# Substitution energy, distance to the site's neighbours and change in volume per atom of gallium-doped crystals that contain carbon, calculated

The table below lists substitution energy, distance to the site's neighbours and change in volume per atom for 11 gallium-doped crystals that contain carbon. All values were calculated with PET-MAD-S 1.6 in UPET.

| crystal | crystal structure | defect | substitution energy (eV) | mean distance to neighbours (Å) | change in volume (%) |
|---|---|---|---|---|---|
| Sc6In2CN | Fm-3m | Ga-doped, cell of 40 atoms | 0.04 | 3.1395 | −0.7 |
| TaSiC2 | P3m1 | Ga-doped, cell of 48 atoms | 0.97 | 2.0444 | 0.8 |
| Si4SnC5 | P3m1 | Ga-doped, cell of 40 atoms | 1.59 | 2.0238 | 0.9 |
| Si4GeC3 | P-43m | Ga-doped, cell of 64 atoms | 0.50 | 2.1252 | 0.5 |
| Ge5C | I-4m2 | Ga-doped, cell of 30 atoms | −2.97 | 2.4845 | 3.7 |
| Ti2AlC | P6_3/mmc | Ga-doped, cell of 32 atoms | −0.24 | 2.9648 | −0.2 |
| VSiC2 | P3m1 | Ga-doped, cell of 32 atoms | 1.40 | 2.0012 | 1.1 |
| Si2GeC | R3m | Ga-doped, cell of 28 atoms | −0.97 | 2.1997 | 0.5 |
| Si6GeC | R3 | Ga-doped, cell of 32 atoms | −0.04 | 2.3001 | −0.1 |
| TiTaAlC | P-3m1 | Ga-doped, cell of 32 atoms | −0.09 | 2.9583 | −0.3 |
| TaC | P6_3mc | Ga-doped, cell of 32 atoms | 1.84 | 2.0641 | −0.4 |

Crystals with a higher substitution energy mostly have a smaller distance to the site's neighbours. Ga-doped Sc6In2CN and Ga-doped Si2GeC go against this. Ga-doped Sc6In2CN has the higher substitution energy (0.04 eV against −0.97 eV), yet its distance to the site's neighbours is larger: 3.1395 Å against 2.1997 Å. Ga-doped Ti2AlC and Ga-doped Ge5C are another exception. Ga-doped Ti2AlC has the higher substitution energy (−0.24 eV against −2.97 eV), but its distance to the site's neighbours is larger (2.9648 Å against 2.4845 Å). Grouped by whether they contain germanium: mean substitution energy is −0.87 eV for the 4 that do and 0.79 eV for those that do not. Ga-doped TaC has the highest substitution energy in the table, at 1.84 eV. Ga-doped Ge5C has the lowest, at −2.97 eV.

Each defect is neutral. Its energy counts atoms as exchanged with the pure elements.